For 17 crystals that contain arsenic I calculated the band gaps with PBEsol+D3(BJ), using GPAW 26.7.0, and collected the results in the table below. The crystal structures were relaxed beforehand with r2SCAN, not with the method used for these values. Only the mean atomic mass is not a result of the calculations, since it is just the formula weight divided by the number of atoms.

```
crystal,structure,mean atomic mass (u),band gap (eV)
Al6SbAsP4,C222,40.2,1.07
Al2SbAs,R3m,62.7,0.42
CsCdAs3O6,R3,51.5,2.49
In2SbAs,Pmn2_1,106.6,0.00
InAs,wurtzite,94.9,0.00
Ag3AsO4,P-43n,57.8,0.00
Mg3As2,Pn-3m,44.6,0.51
In4SbAs2P,P-42m,95.2,0.00
In6As5P,P3m1,91.2,0.00
Al2Ga6AsP7,P3m1,47.8,1.21
GaAs,zinc blende,72.3,0.46
Al6SbAs4P,C222,51.2,1.08
Al6SbAs4P,P3m1,51.2,0.55
Ga2AsN,P3m1,57.1,0.00
In3As2P,C222_1,87.5,0.00
ZnGeAsP,P-4,61.0,0.76
Al2BAsP2,I-4m2,33.6,0.70
```

CsCdAs3O6 and Al6SbAs4P (P3m1) have nearly the same mean atomic mass (51.5 u and 51.2 u), but their band gap differs clearly: 2.49 eV against 0.55 eV. There is a general tendency for the band gap to be smaller when the mean atomic mass is higher, but it is a tendency, not a strict rule. Compare CsCdAs3O6 with Al2BAsP2. Although CsCdAs3O6 has the higher mean atomic mass, 51.5 u against 33.6 u, its band gap of 2.49 eV is larger than that of Al2BAsP2, 0.70 eV. Another exception: GaAs has a higher mean atomic mass than Ga2AsN (72.3 u against 57.1 u), but its band gap is larger, 0.46 eV compared with 0.00 eV. Among the 5 crystals that contain indium, the mean band gap is 0.00 eV. The remaining crystals give 0.77 eV.

As a rule, band gaps from PBEsol+D3(BJ) come out smaller than those found by measurement.